Calculated minimum direct gap and ionisation energy for films with (0001) faces

We ran PBE0@PBE calculations in GPAW on 11 films with (0001) faces, and what you see in the table are the resulting minimum direct gap and ionisation energy. We took the structures as relaxed with PBE and then ran the calculations on them.

```
crystal        crystal structure                    film  minimum direct gap (eV)  ionisation energy (eV)
K3P(0001)               P6_3/mmc                  15.2 Å                      1.5                     2.9
SiGe(0001)                  R-3m        12.9 Å, H-capped                      2.3                     5.3
Li3Sb(0001)             P6_3/mmc                   4.2 Å                      2.4                     3.8
In2O3(0001)                 R-3c                  14.8 Å                      3.2                     7.9
GaInO3(0001)                 R-3                  19.1 Å                      3.7                     7.8
Si2SeO3(0001)                  –  7 Å, Se at the surface                      4.3                     7.6
ZnSnO3(0001)                 R-3                   9.5 Å                      4.4                     8.7
Si2SO3(0001)                   –   7 Å, S at the surface                      4.8                     8.4
GeO2(0001)                P3_121                   7.7 Å                      5.1                    10.0
AlGaO3(0001)                 R-3                   4.5 Å                      5.2                     7.6
Al2O3(0001)                 R-3c                   8.7 Å                      7.1                     8.3
```

A crystal with a higher ionisation energy here usually also has a larger minimum direct gap, though it isn't a strict rule. Against the trend, ZnSnO3(0001) has a higher ionisation energy than AlGaO3(0001), 8.7 eV against 7.6 eV, and a minimum direct gap that is smaller, 4.4 eV against 5.2 eV. So two crystals can match in ionisation energy and still differ in minimum direct gap: Si2SO3(0001) and Al2O3(0001) have 8.4 eV and 8.3 eV, but 4.8 eV and 7.1 eV. Among these crystals, GeO2(0001) has the highest ionisation energy, 10.0 eV, while K3P(0001) has the lowest, 2.9 eV. For the ionisation energy, the 8 crystals that contain oxygen give a mean of 8.3 eV, and all the others a mean of 4.0 eV.